We calculated band gap, surface energy and electron affinity for 17 films that contain arsenic with PBEsol, running VASP 6.6.1. The values follow.

| crystal | crystal structure | film | band gap (eV) | surface energy (J/m²) | electron affinity (eV) |
|---|---|---|---|---|---|
| AlGa2As3(11-20) | P3m1 | 6.0 Å | 0.2 | 0.77 | 4.956 |
| AlGaAsN(11-20) | P3m1 | 3.5 Å | 2.2 | 0.21 | 3.209 |
| Al3GaBiAs3(11-20) | R3m | 4.1 Å | 1.5 | 0.50 | 3.714 |
| Ga3In2SbAs4(11-20) | R3m | 4.2 Å | 1.4 | 0.46 | 3.740 |
| MgSiAs2(11-20) | P3m1 | 4.0 Å | 1.3 | 0.35 | 4.168 |
| AlGaSbAs(11-20) | P3m1 | 6.2 Å | 0.4 | 0.60 | 4.691 |
| AlAuAsBr(010) | Cc | 13.7 Å | 1.8 | 0.31 | 3.522 |
| AlGa2In2As5(100) | Imm2 | 4.1 Å | 1.3 | 0.53 | 3.840 |
| BAsO4(100) | I-4 | 9.0 Å | 3.1 | 1.38 | 5.348 |
| Ga5AsP4(010) | Cm | 3.9 Å | 1.7 | 0.66 | 3.793 |
| AlIn3As2P2(010) | Cm | 10.4 Å | 0.9 | 0.64 | 4.265 |
| Al2GaAs3(100) | Imm2 | 6.0 Å | 0.2 | 0.82 | 5.051 |
| GaAlAs2(11-20) | R3m | 14.0 Å | 0.7 | 0.77 | 4.425 |
| In3SbAsP(11-20) | P3m1 | 4.3 Å | 1.4 | 0.41 | 3.661 |
| GaAs(10-10) | wurtzite | 3.5 Å | 1.7 | 0.51 | 3.609 |
| Mg2AsI(11-20) | R3m | 6.6 Å | 1.4 | 0.37 | 3.572 |
| Cd2AsCl(11-20) | P3m1 | 8.9 Å | 0.7 | 0.15 | 4.494 |

Where the surface energy is higher, the electron affinity is mostly larger too. The tendency fails for GaAs(10-10) and Cd2AsCl(11-20): surface energy 0.51 J/m² against 0.15 J/m², electron affinity 3.609 eV against 4.494 eV. The crystal with the higher surface energy, GaAs(10-10), has the smaller electron affinity. Al3GaBiAs3(11-20) and MgSiAs2(11-20) are also an exception: Al3GaBiAs3(11-20) has the higher surface energy (0.50 J/m² against 0.35 J/m²), yet its electron affinity is smaller (3.714 eV against 4.168 eV). Surface energy ranges from 0.15 J/m² for Cd2AsCl(11-20) to 1.38 J/m² for BAsO4(100).